Using SIESTA 5.4.2 at the PBE level, I obtained the volumes per atom for 9 crystals of space group C2/m, as tabulated below. The mean atomic mass in the table is not a result of the calculations but follows directly from each formula.

| crystal | volume per atom (Å³) | mean atomic mass (u) |
|---|---|---|
| CdBiS2Br | 25.586 | 93.1 |
| Sc3AlN4 | 10.827 | 27.2 |
| LaPb2PS6 | 24.237 | 77.7 |
| Sc2Ga2SiO8 | 11.921 | 29.6 |
| ScBiN2 | 14.569 | 70.5 |
| Li2ScBiS4 | 20.138 | 49.5 |
| Ta2Nb2VN5 | 10.557 | 66.9 |
| YSc5N6 | 12.093 | 33.1 |
| CdPbTe2 | 32.116 | 143.7 |

In terms of volume per atom, CdPbTe2 (32.116 Å³) and Ta2Nb2VN5 (10.557 Å³) mark the two ends of the set. I observe a tendency for the mean atomic mass to increase along with the volume per atom, with some exceptions. Compare Sc2Ga2SiO8 and Ta2Nb2VN5. The volume per atom of Sc2Ga2SiO8 is larger (11.921 Å³ against 10.557 Å³), but its mean atomic mass is lower (29.6 u against 66.9 u), contrary to the tendency. The 4 crystals that contain nitrogen have a mean volume per atom of 12.011 Å³, against 22.800 Å³ for the rest.